Calculated band gap and Young's modulus of crystals of space group I-4

For 17 crystals of space group I-4, the band gap and Young's modulus given here were obtained from LDA calculations carried out with GPAW.

| crystal | band gap (eV) | Young's modulus (GPa) |
|---|---|---|
| Li2GaInTe4 | 1.65 | 32 |
| Li2AlGaTe4 | 1.63 | 35 |
| LiIn2AgTe4 | 0.82 | 36 |
| MgZnCdHgTe4 | 0.79 | 44 |
| MgZnCd2Te4 | 1.21 | 45 |
| AlInCdSe4 | 1.33 | 52 |
| LiGa2CuTe4 | 0.92 | 53 |
| BPSe4 | 0.78 | 53 |
| HgAl2Se4 | 1.50 | 55 |
| Al2CdSe4 | 2.03 | 56 |
| ZnGaInSe4 | 1.08 | 61 |
| ZnAl2Se4 | 2.22 | 70 |
| Mg2SiPbP4 | 0.86 | 73 |
| WMoPb2O8 | 2.60 | 75 |
| GaCu2BSe4 | 1.00 | 108 |
| Zn2SiGeP4 | 0.97 | 141 |
| Mg2SiSnN4 | 2.33 | 206 |

The values give no clear sign that the Young's modulus depends on the band gap here. Of all the crystals in the table, WMoPb2O8 shows the largest band gap (2.60 eV) and BPSe4 the smallest (0.78 eV). For the 3 crystals that contain phosphorus, the mean band gap comes to 0.87 eV, and for the others to 1.51 eV.